Films that contain iron: calculated work function and maximum atomic spin moment

Using VASP, we computed the work function and maximum atomic spin moment of 7 films that contain iron at the LDA level. The results are listed in the table. Structural relaxation had been carried out separately with PBE before the properties were computed.

```
crystal       crystal structure   film  work function (eV)  max. spin moment of an atom (μB)
Fe2NiRu(110)             P4/mmm  8.4 Å               5.091                             2.774
FeGe(001)                 P2_13  9.3 Å               4.698                             1.850
Fe3Si(110)                Fm-3m  9.9 Å               5.094                             2.497
FeBC(10-10)              P6_3mc  4.7 Å               5.098                             2.333
MnFeO2(001)            I4_1/amd  8.9 Å               3.849                             4.113
VFeSb(110)         half-Heusler  8.2 Å               4.622                             0.390
FeSe(11-20)           NiAs type  7.7 Å               5.281                             2.506
```

We find no evident connection between the maximum atomic spin moment and the work function for this set of crystals. Among the crystals considered, FeSe(11-20) has the largest work function (5.281 eV), whereas MnFeO2(001) has the smallest work function (3.849 eV).